Calculations with HSE06 in VASP gave the band gaps of the 11 crystals of space group P3m1 listed here. These calculations started from structures that had already been relaxed with LDA. The mean atomic mass followed from the formula and was not part of the calculated results. Whether each of these crystals can actually be made was not shown by the calculations. Some of them exist only on paper.

```
crystal	band gap (eV)	mean atomic mass (u)
Zn5HgS6	2.172	59.99
Ga2CuAgO4	0.000	46.86
CdPbTe2	1.014	143.70
GaInBiAs	0.000	117.11
YGaN2	2.224	46.66
ScGa5N6	3.530	39.80
Al2AsP	2.320	39.96
Al3Ga5Sb5N3	0.000	67.52
In3AsP2	1.186	80.22
Zn5CdO6	1.711	44.61
Zn5CdS3O3	1.042	48.62
```

Band gap and mean atomic mass tended to move in opposite directions: where the band gap was larger, the mean atomic mass was mostly lower. In3AsP2 and Ga2CuAgO4 did not follow this tendency. In3AsP2 had the larger band gap of the two (1.186 eV against 0.000 eV), but its mean atomic mass of 80.22 u was higher than the 46.86 u of Ga2CuAgO4. The comparison of CdPbTe2 with Al3Ga5Sb5N3 gave another exception. CdPbTe2 had the larger band gap, at 1.014 eV against 0.000 eV, and yet its mean atomic mass was higher, at 143.70 u against 67.52 u.